For 7 point defects in crystals that contain manganese, the substitution energy and maximum atomic spin moment given below were calculated with PBEsol using the unnamed code.

```
crystal  crystal structure                                                                defect  substitution energy (eV)  max. spin moment of an atom (μB)
MnZnO3                 R32                                            La-doped, cell of 40 atoms                    -2.294                               2.2
MnPd2                 Pnma                                            Ti-doped, cell of 24 atoms                    -1.526                               3.8
MnRu2Sb            Heusler                                            Fe-doped, cell of 32 atoms                     0.422                               3.6
Mn2TeSe              P-6m2                                            Sb-doped, cell of 36 atoms                     1.104                               3.7
Mn3Sn             P6_3/mmc                                            Pb-doped, cell of 24 atoms                     1.276                               1.6
MnSi2O5               C2/c                                            Ga-doped, cell of 32 atoms                     3.120                               3.9
MnAlFe2               Immm  Pb-doped, +0.75% biaxial strain in the (100) plane, cell of 32 atoms                     3.183                               2.3
```

Pb-doped Mn3Sn has the smallest maximum atomic spin moment (1.6 μB), and Ga-doped MnSi2O5 the largest (3.9 μB). The maximum atomic spin moment of these crystals shows no clear dependence on their substitution energy. Defect energies are for neutral defects, with atoms exchanged with the pure elements.